# Results for antimony-doped crystals: maximum atomic spin moment and gap between filled and empty levels

The table covers 11 antimony-doped crystals. Their maximum atomic spin moment and gap between filled and empty levels were obtained from calculations with HSE06 in VASP 6.6.1. Structure relaxation was done separately, with PBEsol, before these calculations.

| crystal | crystal structure | defect | max. spin moment of an atom (μB) | gap between filled and empty levels (eV) |
|---|---|---|---|---|
| MgO | rock salt | Sb-doped, cell of 32 atoms | 0.25 | 0.00 |
| La3CuGeSe7 | P6_3 | Sb-doped, cell of 24 atoms | 0.31 | 0.00 |
| Sn3Se5S | – | Sb-doped, sheet, cell of 27 atoms | 0.20 | 0.09 |
| CdHgSeS | P3m1 | Sb-doped, cell of 36 atoms | 0.25 | 0.22 |
| ZnSe | wurtzite | Sb-doped, +2% biaxial strain in the (0001) plane, cell of 36 atoms | 0.24 | 0.30 |
| Cs2MnCl4 | I4/mmm | Sb-doped, cell of 28 atoms | 4.53 | 0.48 |
| CsMo3S3 | P6_3/m | Sb-doped, cell of 28 atoms | 0.27 | 0.58 |
| MgTe | wurtzite | Sb-doped, cell of 36 atoms | 0.29 | 0.61 |
| Ca2Mn3O8 | C2/m | Sb-doped, cell of 26 atoms | 3.00 | 0.63 |
| Si2GeN4 | Cc | Sb-doped, cell of 28 atoms | 0.18 | 0.73 |
| LaS2 | P2_1/c | Sb-doped, cell of 24 atoms | 0.32 | 0.85 |

The maximum atomic spin moment does not follow the gap between filled and empty levels in any clear way. The 4 crystals that contain selenium have a mean gap between filled and empty levels of 0.15 eV. For the others, the mean is 0.55 eV.